# Aluminium vacancies: defect formation energy, maximum shift of a host atom and outward shift of the neighbours

This table covers 11 aluminium vacancies. For each one it gives the defect formation energy, maximum shift of a host atom and outward shift of the neighbours. We calculated these with PBEsol, using VASP.

| crystal | crystal structure | defect | defect formation energy (eV) | max. shift of a host atom (Å) | mean outward shift of neighbours (Å) |
|---|---|---|---|---|---|
| AlGa3P4 | Pmm2 | Al vacancy, cell of 31 atoms | 4.825 | 0.16 | -0.1 |
| Hf4Al6AgAu | C2/m | Al vacancy (next to 4 Al and 2 Au), cell of 35 atoms | 2.436 | 0.16 | -0.1 |
| AlRu | R-3m | Al vacancy, +1% biaxial strain in the (111) plane, cell of 31 atoms | 3.420 | 0.14 | -0.1 |
| TiAl2 | I4_1/amd | Al vacancy (next to 8 Al and 4 Ti), cell of 23 atoms | 1.424 | 0.08 | 0.0 |
| ZnAl2S4 | spinel | Al vacancy, cell of 27 atoms | 6.348 | 0.18 | 0.1 |
| ScAl6GaN8 | C2/m | Al vacancy (site 2 of 3), cell of 47 atoms | 7.619 | 0.16 | 0.1 |
| Al4GeO8 | C2/m | Al vacancy (4-fold site), cell of 25 atoms | 12.284 | 0.25 | 0.2 |
| Al3P2N | P3m1 | Al vacancy (next to 3 N and 1 P), cell of 23 atoms | 4.473 | 0.42 | 0.2 |
| AlGaO3 | R3m | Al vacancy (6-fold site), cell of 39 atoms | 11.117 | 0.27 | 0.2 |
| AlGaIn2N4 | I-4 | Al vacancy, cell of 31 atoms | 9.548 | 0.25 | 0.3 |
| Al2Ga3InN6 | Cm | Al vacancy (site 1 of 2), cell of 35 atoms | 9.131 | 0.35 | 0.3 |

Crystals with a higher defect formation energy mostly have a larger outward shift of the neighbours as well. This is a trend, not a strict rule. The Al vacancy in ScAl6GaN8 does not fit the trend when compared with the Al vacancy in Al3P2N. It has the higher defect formation energy of the two (7.619 eV and 4.473 eV). However, its outward shift of the neighbours is smaller (0.1 Å and 0.2 Å). The defect formation energy is highest for the Al vacancy in Al4GeO8, at 12.284 eV. It is lowest for the Al vacancy in TiAl2, at 1.424 eV. Of the crystals in the table, 5 contain gallium. On average, their defect formation energy is 8.448 eV. For the remaining ones it is 5.064 eV.